The mean nearest-neighbour distance and density of states near the Fermi level of crystals of space group Pmmm

This section treats 9 crystals of space group Pmmm. The table gives their mean nearest-neighbour distance and density of states near the Fermi level, each computed with PBEsol in VASP.

```
crystal     mean nearest-neighbour distance (Å)  DOS within 0.2 eV of the Fermi level (states/eV per atom)
Ta4Si3Ge                                  2.580                                                      0.420
TaAlCoRu                                  2.597                                                      0.630
AlCo2Pt                                   2.506                                                      1.172
FeCoCuPd                                  2.519                                                      0.820
CsKCa2P2                                  3.059                                                      0.313
CaZn2BiP                                  2.604                                                      0.201
HfNb3Si4                                  2.601                                                      0.463
Al4NiCu2Ag                                2.554                                                      0.225
Fe3NiO4                                   2.107                                                      0.753
```

The mean nearest-neighbour distance spans a range from 2.107 Å for Fe3NiO4 to 3.059 Å for CsKCa2P2. Crystals with a higher density of states near the Fermi level mostly have a smaller mean nearest-neighbour distance. HfNb3Si4 and Al4NiCu2Ag depart from the trend. With a density of states near the Fermi level of 0.463 states/eV per atom, HfNb3Si4 exceeds Al4NiCu2Ag (0.225 states/eV per atom), yet the mean nearest-neighbour distance of HfNb3Si4, 2.601 Å, is larger than that of Al4NiCu2Ag, 2.554 Å.